Below are Young's modulus, mean nearest-neighbour distance and elastic constant C11 of 14 crystals of three elements. All values were calculated with PET-MAD-S 1.6 in UPET.

| crystal | structure | Young's modulus (GPa) | mean nearest-neighbour distance (Å) | C11 (GPa) |
|---|---|---|---|---|
| TiMoN | I-4m2 | 291.63 | 2.05 | 484.6 |
| Si3Ge3N8 | R3 | 338.52 | 1.76 | 458.3 |
| Hf4CN2 | I4/mmm | 351.66 | 2.24 | 440.4 |
| NbV3Rh12 | Im-3m | 345.67 | 2.66 | 368.9 |
| Zr2RuN | P6_3/mmc | 223.65 | 2.42 | 324.1 |
| MgSiN2 | P3m1 | 242.31 | 1.78 | 305.8 |
| ZrSiC2 | P-4m2 | 158.94 | 2.00 | 297.0 |
| SrMg2N2 | P-3m1 | 177.23 | 2.28 | 191.2 |
| Sr2ZnP2 | I4/mmm | 44.07 | 2.53 | 79.9 |
| InAg2Sb | P-6m2 | 24.97 | 2.83 | 71.4 |
| GeSnPb2 | P3m1 | 42.02 | 2.80 | 63.0 |
| Hg4Te3Se | I-42m | 32.34 | 2.76 | 47.8 |
| Li6MgI8 | Fm-3m | 30.56 | 2.97 | 33.5 |
| K2PtCl6 | Fm-3m | 21.67 | 2.59 | 25.4 |

Where the Young's modulus is higher, the elastic constant C11 is usually higher too. Hf4CN2 does not fit this trend. Its Young's modulus is higher than that of TiMoN (351.66 GPa against 291.63 GPa), yet its elastic constant C11 is lower (440.4 GPa against 484.6 GPa). 6 crystals here contain nitrogen. Their Young's modulus averages 270.83 GPa, against 87.53 GPa for the others. Hf4CN2 has the highest Young's modulus in the table, 351.66 GPa, and K2PtCl6 the lowest, 21.67 GPa.